Calculated density of states near the Fermi level, lattice parameter a, density and Fermi velocity of crystals with the bcc structure

Each row of the table is one of 7 crystals with the bcc structure. The columns give the density of states near the Fermi level, lattice parameter a, density and Fermi velocity. These are results of WC calculations in GPAW.

| crystal | DOS within 0.2 eV of the Fermi level (states/eV per atom) | a (Å) | density (g/cm³) | mean Fermi velocity (×10⁵ m/s) |
|---|---|---|---|---|
| Na | 0.465 | 4.195 | 1.035 | 10.578 |
| Li | 0.482 | 3.459 | 0.557 | 8.416 |
| Pb | 0.575 | 3.910 | 11.509 | 13.445 |
| Sb | 0.604 | 3.729 | 7.797 | 14.468 |
| Fe | 0.952 | 2.800 | 8.445 | 4.161 |
| Ta | 1.320 | 3.290 | 16.879 | 6.062 |
| Ti | 2.153 | 3.206 | 4.825 | 3.088 |

The lattice parameter a and the Fermi velocity tend to rise together. There may be exceptions. An exception is Na. Its lattice parameter a of 4.195 Å is larger than the 3.729 Å of Sb. Its Fermi velocity of 10.578 ×10⁵ m/s is lower than the 14.468 ×10⁵ m/s of Sb. The highest Fermi velocity in the table belongs to Sb, at 14.468 ×10⁵ m/s. The lowest belongs to Ti, at 3.088 ×10⁵ m/s.